### Computed mean nearest-neighbour distance and formation energy, crystals that contain boron

The following table holds calculated mean nearest-neighbour distance and formation energy for 15 crystals that contain boron. We run all calculations with rev-vdW-DF2 in VASP.

```
crystal    structure  mean nearest-neighbour distance (Å)  formation energy (eV/atom)
B3AsN2          C2/m                               1.5803                       -0.50
GaB5Sb3N3      P-6m2                               1.9944                        1.20
B2SbN3          C2/m                               1.5556                       -0.43
GaBBiAs          R3m                               2.3095                        0.22
Al3B3AsN5         Cm                               1.6165                       -0.61
AlGa2B3P6       P3m1                               2.1969                        0.08
B4PN3           Imm2                               1.5084                       -0.74
B6PN5          P-62m                               1.4989                       -0.89
Al3B5N8        P-6m2                               1.6136                       -0.56
B2SbN3          R-3c                               1.5938                       -0.26
AlGaBP3           Cm                               2.1416                       -0.13
GaBSbAs          R3m                               2.2700                        0.22
WB          I4_1/amd                               2.1078                       -0.37
InB4P5           R3m                               2.0198                       -0.22
AlGaBAs3          Cm                               2.2190                       -0.04
```

The table shows a tendency for formation energy and mean nearest-neighbour distance to rise together. Compare GaB5Sb3N3 with AlGaBAs3: GaB5Sb3N3 has the higher formation energy, 1.20 eV/atom against -0.04 eV/atom, while its mean nearest-neighbour distance of 1.9944 Å is smaller than the 2.2190 Å of AlGaBAs3. The table places GaBBiAs at one end of the mean nearest-neighbour distance range, with 2.3095 Å, and B6PN5 at the other, with 1.4989 Å.